Computed values: work function and density of states near the Fermi level of films with (10-10) faces

The table below lists the work function and density of states near the Fermi level of 18 films with (10-10) faces, all calculated with PBE in GPAW 26.7.0. These calculations start from structures that had already been relaxed with PBEsol.

```
crystal           crystal structure                     film  work function (eV)  DOS within 0.2 eV of the Fermi level (states/eV per atom)
CdAuSn2(10-10)                    –  12 Å, Sn at the surface                 4.0                                                        0.4
Ag(10-10)                       hcp                    9.9 Å                 4.4                                                        0.3
Zr4AsN3(10-10)                    –  11 Å, As at the surface                 4.8                                                        0.5
Ti3Be2Ga(10-10)               P-3m1                    7.3 Å                 3.8                                                        1.2
Ta2C(10-10)               CdI2 type                   16.1 Å                 3.7                                                        0.6
Ru(10-10)                       hcp                    9.3 Å                 4.8                                                        1.2
CrTe(10-10)                       –  10 Å, Te at the surface                 4.5                                                        0.6
VP(10-10)                 NiAs type                    5.4 Å                 4.8                                                        1.0
MoC(10-10)                NiAs type                    7.5 Å                 4.5                                                        0.4
SiC(10-10)                NiAs type                    9.9 Å                 6.0                                                        0.4
Al7Pt6Si2(10-10)                  –  11 Å, Si at the surface                 4.8                                                        0.3
TaN(10-10)                NiAs type                   10.0 Å                 4.3                                                        0.4
TiNbC2(10-10)                  R-3m                    4.5 Å                 4.1                                                        0.7
InBi(10-10)               NiAs type                   14.4 Å                 4.2                                                        0.6
Al9Ni2Cu7(10-10)                  –   7 Å, Ni at the surface                 4.3                                                        0.4
Zr3CN2(10-10)                     –    8 Å, C at the surface                 4.6                                                        0.4
Hf3W(10-10)                       –   11 Å, W at the surface                 4.6                                                        1.4
CoCu(10-10)                   P-3m1                    8.6 Å                 4.1                                                        0.7
```

Within this table, knowing the work function of a crystal does not help to predict its density of states near the Fermi level in any clear way.